A table of crystals that contain niobium: density of states near the Fermi level and Fermi velocity

Using PBEsol in FLEUR MaX-R8.1, we calculated the density of states near the Fermi level and Fermi velocity of 9 crystals that contain niobium, and the results are collected in the table below. Before any of these values were calculated, the structures were relaxed using PBE. The mean atomic mass is given by the formula of each crystal, not by the calculations.

| crystal | mean atomic mass (u) | DOS within 0.2 eV of the Fermi level (states/eV per atom) | mean Fermi velocity (×10⁵ m/s) |
|---|---|---|---|
| MgHf2Nb (Pmm2) | 119 | 1.04 | 2.2 |
| NbRh (P4/mmm) | 98 | 0.84 | 5.9 |
| YNb (CsCl type) | 91 | 1.92 | 3.7 |
| Ti3Nb (Imm2) | 59 | 1.30 | 2.6 |
| Nb2SiC (P4/mmm) | 56 | 0.53 | 5.7 |
| NbMoN2 (P-6m2) | 54 | 0.45 | 4.8 |
| NbC (NiAs type) | 52 | 0.49 | 4.3 |
| NbMnP2 (P-3m1) | 52 | 0.58 | 3.0 |
| TiNbSi2 (Immm) | 49 | 0.48 | 5.4 |

YNb has the highest density of states near the Fermi level in the table, 1.92 states/eV per atom, and NbMoN2 the lowest density of states near the Fermi level, 0.45 states/eV per atom. The mean atomic mass and the density of states near the Fermi level move together for most of these crystals, a higher mean atomic mass generally coming with a higher density of states near the Fermi level. The trend is not without exceptions. The mean atomic mass of MgHf2Nb is higher than that of YNb, 119 u compared with 91 u, but the density of states near the Fermi level of MgHf2Nb is lower: 1.04 states/eV per atom against 1.92 states/eV per atom.